**Table of densities of states near the Fermi level for crystals that contain germanium**

I calculated the densities of states near the Fermi level of 16 crystals that contain germanium with MS2 in VASP 6.6.1, and the table below lists the results. Geometries: relaxed earlier with r2SCAN, then kept fixed for these calculations. The mean atomic mass is not a result of the calculations. It follows from the formula.

```
crystal              DOS within 0.2 eV of the Fermi level (states/eV per atom)  mean atomic mass (u)
PdIrGe (P4/nmm)                                                          0.640                123.76
Pd3Pt2Ge2Sn3 (P3m1)                                                      0.486                121.08
ZrPt3Si2Ge2 (Pm)                                                         0.476                109.74
IrMoGe2 (P2_1)                                                           0.617                108.36
V3Pd3Pt2Ge2 (P3m1)                                                       0.731                100.75
InPd2Ge (Pmn2_1)                                                         0.312                100.07
GeSn (R-3m)                                                              0.153                 95.67
HfW2Si3Ge3 (I4mm)                                                        0.237                 94.26
Pd3Pt2Si3Ge2 (P3m1)                                                      0.399                 93.89
LaRhGe3 (I4mm)                                                           0.329                 91.94
LaCoGe2 (Cmcm)                                                           0.529                 85.78
CoW2Si3Ge3 (I4mm)                                                        0.184                 80.97
Ge6SnC (P3m1)                                                            0.049                 70.81
Ge3C (P2_1/m)                                                            0.156                 57.48
ZrNbGe2O6 (Amm2)                                                         0.337                 42.54
Si3GeC2 (Imm2)                                                           0.128                 30.15
```

Crystals with a higher density of states near the Fermi level mostly have a higher mean atomic mass as well, though not in every case. ZrNbGe2O6 and GeSn do not fit the trend: density of states near the Fermi level 0.337 states/eV per atom against 0.153 states/eV per atom, yet mean atomic mass 42.54 u against 95.67 u, so the mean atomic mass of ZrNbGe2O6 is lower.